# The elastic constant C44, mean nearest-neighbour distance and Debye temperature of crystals of two elements

Here we summarize PET-MAD-S 1.6 calculations in UPET of the elastic constant C44, mean nearest-neighbour distance and Debye temperature for 17 crystals of two elements. Unlike the other columns, the mean atomic mass is taken from the formula rather than calculated.

```
crystal     structure  C44 (GPa)  mean nearest-neighbour distance (Å)  elastic Debye temperature (K)  mean atomic mass (u)
MoB2         P6_3/mmc        203                                 1.94                         830.68                 39.19
NiSi2        fluorite         97                                 2.33                         589.79                 38.29
RuS2             Pa-3         92                                 2.25                         578.02                 55.06
HfO2         fluorite         71                                 2.19                         495.98                 70.16
CaAl2          P6/mmm         46                                 2.86                         476.58                 31.35
AlRh7           Fm-3m        168                                 2.68                         475.90                 93.42
Mg2Ge    antifluorite         44                                 2.76                         451.31                 40.41
WMo         CsCl type         96                                 2.74                         340.06                139.90
WS3            P6/mmm         18                                 2.33                         336.57                 70.00
Cu3W4          P6/mmm         42                                 2.50                         316.92                132.29
ScAg        CsCl type         49                                 2.96                         291.41                 76.41
RuSn2          I4/mcm         50                                 2.79                         288.10                112.83
Si7Pb3            R3m         29                                 2.48                         276.15                 81.82
MgCd3      Cu3Au type         10                                 3.10                         161.97                 90.38
LiAu4            R-3m         15                                 2.76                         159.87                158.96
AgSn3      Cu3Au type         14                                 3.26                         119.11                116.00
SrBi3      Cu3Au type         16                                 3.57                         107.10                178.64
```

The Debye temperature spans from 107.10 K for SrBi3 to 830.68 K for MoB2. Crystals with a higher Debye temperature mostly have a higher elastic constant C44 as well, though the trend is not strict. One exception is RuS2, with a Debye temperature of 578.02 K and an elastic constant C44 of 92 GPa, compared with AlRh7, with a Debye temperature of 475.90 K and an elastic constant C44 of 168 GPa. Its Debye temperature is higher, but its elastic constant C44 is lower. With almost equal Debye temperature (340.06 K for WMo, 336.57 K for WS3), these two still differ clearly in elastic constant C44: 96 GPa against 18 GPa.